The table lists the change in volume per atom and distance to the site's neighbours of 14 germanium-doped crystals, calculated with PBEsol in Quantum ESPRESSO 7.5.

| crystal | crystal structure | defect | change in volume (%) | mean distance to neighbours (Å) |
|---|---|---|---|---|
| NbSiAs | P4/nmm | Ge-doped, cell of 24 atoms | 0.581 | 2.58 |
| AlGa2In3As6 | P-4m2 | Ge-doped, cell of 24 atoms | 0.139 | 2.53 |
| Ga4SbAs2P | R3m | Ge-doped, cell of 32 atoms | -1.871 | 2.41 |
| AlBSbN | R3m | Ge-doped, cell of 28 atoms | 2.567 | 2.40 |
| CaCuP | P6_3/mmc | Ge-doped, cell of 24 atoms | 1.520 | 2.36 |
| Cu2AuAsS4 | P-42m | Ge-doped, cell of 32 atoms | -0.887 | 2.28 |
| TlS | I4/mcm | Ge-doped, cell of 32 atoms | -0.735 | 2.25 |
| Sc2AlN3 | Immm | Ge-doped, −1.5% biaxial strain in the (001) plane, cell of 30 atoms | 0.178 | 2.09 |
| AlGaO3 | R3c | Ge-doped, cell of 40 atoms | 2.214 | 2.03 |
| GaAlN2 | P3m1 | Ge-doped, +1.6% biaxial strain in the (0001) plane, cell of 32 atoms | 0.793 | 1.97 |
| Al5InN6 | P3m1 | Ge-doped, cell of 48 atoms | -1.214 | 1.88 |
| CsAlO2 | I4_1/amd | Ge-doped, −1% biaxial strain in the (001) plane, cell of 32 atoms | 2.198 | 1.87 |
| Al2B3N5 | R3m | Ge-doped, cell of 40 atoms | -0.020 | 1.82 |
| Zn2SiO4 | I-42d | Ge-doped, cell of 28 atoms | 1.548 | 1.76 |

Across the table, the distance to the site's neighbours and the change in volume per atom vary without any evident connection. A similar distance to the site's neighbours, 1.88 Å for Ge-doped Al5InN6 and 1.87 Å for Ge-doped CsAlO2, does not bring a similar change in volume per atom. The values are -1.214 % and 2.198 %.